**Table of elastic constant C12, volume per atom and maximum zone-centre phonon frequency without LO shift for crystals that contain zinc**

The table covers 11 crystals that contain zinc. Their elastic constant C12, volume per atom and maximum zone-centre phonon frequency without LO shift were obtained from calculations with SevenNet-l3i5+D3(BJ) in SevenNet.

```
crystal          C12 (GPa)  volume per atom (Å³)  max. phonon at Γ, no LO shift (cm⁻¹)
ZrZnO3 (R3c)        136.63                 11.94                                 720.6
ZnSiN2 (R3m)        133.88                 10.47                                1045.5
ZnInTlO4 (R3m)      124.69                 13.95                                 550.3
ZnO (wurtzite)      121.23                 12.15                                 526.6
ZnAlTlO4 (R3m)      120.74                 12.03                                 632.4
ZnGaTlO4 (R3m)      120.50                 12.57                                 580.1
ZnSnO2 (I4mm)       101.36                 16.37                                 464.5
MgZn3CdO5 (R3m)      99.15                 12.91                                 597.9
Zn2PCl (P3m1)        45.14                 22.53                                 351.3
Zn2PI (R3m)          41.33                 24.71                                 344.1
ZnSnSe2 (R3m)        27.04                 26.80                                 234.8
```

The highest maximum zone-centre phonon frequency without LO shift belongs to ZnSiN2 and the lowest maximum zone-centre phonon frequency without LO shift to ZnSnSe2. Where the volume per atom is larger, the maximum zone-centre phonon frequency without LO shift is usually lower. The trend does not hold for MgZn3CdO5 compared with ZnO. With a volume per atom of 12.91 Å³ against 12.15 Å³, MgZn3CdO5 still has the higher maximum zone-centre phonon frequency without LO shift, 597.9 cm⁻¹ against 526.6 cm⁻¹.